Crystals that contain dysprosium: volume per atom and formation energy

For 13 crystals that contain dysprosium, I ran PBE calculations in VASP 6.6.1 and collected the volume per atom and formation energy in the table below. Unlike the other columns, the mean atomic mass comes from the formula, not from the calculations.

```
crystal	structure	mean atomic mass (u)	volume per atom (Å³)	formation energy (eV/atom)
Ba3DyFeS6	R-3c	74.8	25.05	-1.971
DyZrFeSn4	Cmcm	112.1	22.89	-0.350
SrDy2MnS5	I4/mcm	69.8	21.77	-1.980
Dy3AlFeS7	P6_3	66.2	20.00	-1.853
Dy3Co2Ge3	Cmcm	102.9	19.06	-0.720
Dy7InCo4Ge12	P4/m	98.3	18.87	-0.683
Dy2Co2Pt6As	Amm2	153.5	17.74	-0.656
DyMnAl4	Pmma	54.2	17.66	-0.357
Dy2AlFe2Ge4	Cmce	83.8	17.37	-0.428
NdDy2Al6Fe9	P6/mmm	63.0	15.64	-0.260
Dy3Mg2Mn13	C2/m	69.5	15.37	0.112
Dy2Mn17C3	R-3m	58.9	12.00	-0.100
DyNi10Si2	P4/nmm	62.0	11.94	-0.442
```

The formation energy and the volume per atom tend to move in opposite directions in this table. Compare DyZrFeSn4 with Dy7InCo4Ge12: at -0.350 eV/atom against -0.683 eV/atom, the formation energy of DyZrFeSn4 is higher, while its volume per atom of 22.89 Å³ is larger than the 18.87 Å³ of Dy7InCo4Ge12. The mean volume per atom is 22.27 Å³ among the 3 crystals that contain sulfur and 16.85 Å³ among the others.